For this table I ran VASP with PBEsol on 10 crystals of two elements and took their mean nearest-neighbour distance, Poisson's ratio, elastic constant C44 and bulk modulus from the output.

```
crystal              mean nearest-neighbour distance (Å)  Poisson's ratio  C44 (GPa)  bulk modulus (GPa)
Si3N4 (Fd-3m)                                       1.81           0.1764      332.1              308.65
NiO (zinc blende)                                   1.91           0.4362       36.5              161.20
SrCu5 (P6/mmm)                                      2.57           0.3292       44.5               94.36
ZnPt3 (Cu3Au type)                                  2.74           0.3497      112.3              247.74
TaPd3 (Cu3Au type)                                  2.77           0.3841       56.1              233.96
SrIr2 (cubic Laves)                                 2.86           0.3434       65.9              168.08
Ag3Hg (Cu3Au type)                                  2.92           0.3819       42.6              109.24
Ag3Sn (Cu3Au type)                                  2.95           0.3794       33.3              101.18
YTe (rock salt)                                     3.04           0.3379        8.1               68.99
BaS (rock salt)                                     3.17           0.2647       18.1               46.50
```

The mean nearest-neighbour distance ranges from 1.81 Å for Si3N4 up to 3.17 Å for BaS. As far as I can see, mean nearest-neighbour distance tends to drop as elastic constant C44 rises in this set. I'd point out SrIr2 and NiO as a counterexample. SrIr2 has an elastic constant C44 of 65.9 GPa and NiO one of 36.5 GPa, while their mean nearest-neighbour distances are 2.86 Å and 1.91 Å, so the mean nearest-neighbour distance of SrIr2 is larger.